Below are 8 crystals of three elements. The columns give their band gaps. These values come from PBEsol calculations in CP2K. All structures had been relaxed with r2SCAN before this step. Mean atomic mass is taken from the formula. It is not part of the computed results.

| crystal | structure | mean atomic mass (u) | band gap (eV) |
|---|---|---|---|
| Ta2NbN3 | P-6 | 83 | 0.000 |
| Ni3Ag3Sn2 | P4mm | 92 | 0.000 |
| Au4IN | I-4m2 | 155 | 0.000 |
| LaScGe | I4/mmm | 85 | 0.000 |
| NaV2O5 | Pmmn | 26 | 0.190 |
| Al2SbAs | P3m1 | 63 | 0.238 |
| Si2GeN4 | Imma | 26 | 1.838 |
| Al2SiO5 | Pnma | 20 | 5.002 |

The band gap mostly falls as the mean atomic mass grows. A few crystals may break this pattern. An exception: Al2SbAs has a mean atomic mass of 63 u, above the 26 u of NaV2O5. Its band gap, 0.238 eV, is larger than the 0.190 eV of NaV2O5.

Measured band gaps are usually larger than those from PBEsol.